For 18 films that contain zinc, the ionisation energy, mean nearest-neighbour distance and minimum direct gap were calculated with r2SCAN, using the unnamed code. The table collects the results.

<table>
<tr><th>crystal</th><th>crystal structure</th><th>film</th><th>ionisation energy (eV)</th><th>mean nearest-neighbour distance (Å)</th><th>minimum direct gap (eV)</th></tr>
<tr><td>K4ZnP2(11-20)</td><td>R-3m</td><td>5.6 Å</td><td>2.0</td><td>2.725</td><td>0.8</td></tr>
<tr><td>Sr2ZnBiP(010)</td><td>P2_1/m</td><td>8.9 Å</td><td>4.1</td><td>2.591</td><td>1.1</td></tr>
<tr><td>Li5Zn7In2P7(110)</td><td>–</td><td>14 Å, In at the surface</td><td>4.1</td><td>2.481</td><td>1.2</td></tr>
<tr><td>Mg2Zn2HgSe5(100)</td><td>I-4m2</td><td>8.3 Å</td><td>5.7</td><td>2.467</td><td>1.7</td></tr>
<tr><td>ZnCdSe2(11-20)</td><td>R3m</td><td>6.2 Å</td><td>5.9</td><td>2.459</td><td>2.1</td></tr>
<tr><td>Zn2GeSnAs4(100)</td><td>I-4</td><td>8.6 Å</td><td>5.1</td><td>2.446</td><td>0.6</td></tr>
<tr><td>Zn4CdTeSe4(11-20)</td><td>R3m</td><td>4.1 Å</td><td>6.0</td><td>2.418</td><td>2.8</td></tr>
<tr><td>ZnSe(11-20)</td><td>wurtzite</td><td>8.0 Å</td><td>6.1</td><td>2.394</td><td>2.7</td></tr>
<tr><td>Zn4BeTe2Se3(100)</td><td>Imm2</td><td>4.0 Å</td><td>5.6</td><td>2.366</td><td>2.5</td></tr>
<tr><td>Zn7Al7Sb2P5S7(11-20)</td><td>–</td><td>13 Å, Sb at the surface</td><td>5.7</td><td>2.313</td><td>2.1</td></tr>
<tr><td>ZnP2(100)</td><td>Pna2_1</td><td>9.2 Å</td><td>5.1</td><td>2.226</td><td>1.9</td></tr>
<tr><td>ZnS(10-10)</td><td>P6_3mc</td><td>7.8 Å</td><td>5.3</td><td>2.216</td><td>1.4</td></tr>
<tr><td>Zn6Cd2S7O(11-20)</td><td>–</td><td>8 Å, O at the surface</td><td>6.2</td><td>2.216</td><td>2.4</td></tr>
<tr><td>MgZn2N2(10-11)</td><td>P-3m1</td><td>5.1 Å</td><td>3.8</td><td>2.067</td><td>0.6</td></tr>
<tr><td>MgZnO2(010)</td><td>C2/m</td><td>4.5 Å</td><td>4.5</td><td>2.028</td><td>0.7</td></tr>
<tr><td>TaZn2N3(100)</td><td>Cmc2_1</td><td>9.7 Å</td><td>5.8</td><td>1.931</td><td>2.8</td></tr>
<tr><td>Zn2GaNO2(100)</td><td>Cmc2_1</td><td>14.4 Å</td><td>5.7</td><td>1.912</td><td>1.8</td></tr>
<tr><td>MgZn3O4(010)</td><td>Cm</td><td>6.5 Å</td><td>6.0</td><td>1.900</td><td>2.3</td></tr>
</table>

As a rule, though not without exceptions, a larger minimum direct gap goes with a higher ionisation energy in this table. Compare Zn4BeTe2Se3(100) with ZnCdSe2(11-20): a larger minimum direct gap for Zn4BeTe2Se3(100) (2.5 eV against 2.1 eV) comes with a lower ionisation energy (5.6 eV against 5.9 eV). For the minimum direct gap, the mean is 2.4 eV over the 5 crystals that contain selenium and 1.5 eV over all others.